### Calculated band gap and electron affinity of films with (100) faces

This exercise uses 8 films with (100) faces. Their band gap and electron affinity come from calculations with optB88-vdW in SIESTA. The atomic positions and cells had already been relaxed with PBE.

| crystal | crystal structure | film | band gap (eV) | electron affinity (eV) |
|---|---|---|---|---|
| In2SbAs(100) | P-4m2 | 11.4 Å | 0.378 | 4.3 |
| HfGeO4(100) | Cmmm | 13.1 Å | 0.860 | 7.2 |
| Cd5TeSe4(100) | I-4m2 | 6.7 Å | 1.323 | 4.2 |
| BaLaGaO4(100) | I4mm | 7.9 Å | 2.046 | 2.4 |
| SiGeO4(100) | Cmmm | 6.1 Å | 2.882 | 5.5 |
| SrCaH4(100) | Pmn2_1 | 3.7 Å | 3.548 | 1.6 |
| Si2CN4(100) | Aea2 | 13.8 Å | 3.691 | 3.1 |
| HfO2(100) | P4_2/nmc | 10.8 Å | 3.816 | 2.3 |

Sort the crystals by band gap. The electron affinity then mostly falls. So a larger band gap tends to mean a smaller electron affinity. Compare SiGeO4(100) and Cd5TeSe4(100). The band gap is larger for SiGeO4(100), 2.882 eV against 1.323 eV. Still, the electron affinity of SiGeO4(100) is larger, 5.5 eV against 4.2 eV. The band gap ranges from 0.378 eV for In2SbAs(100) to 3.816 eV for HfO2(100).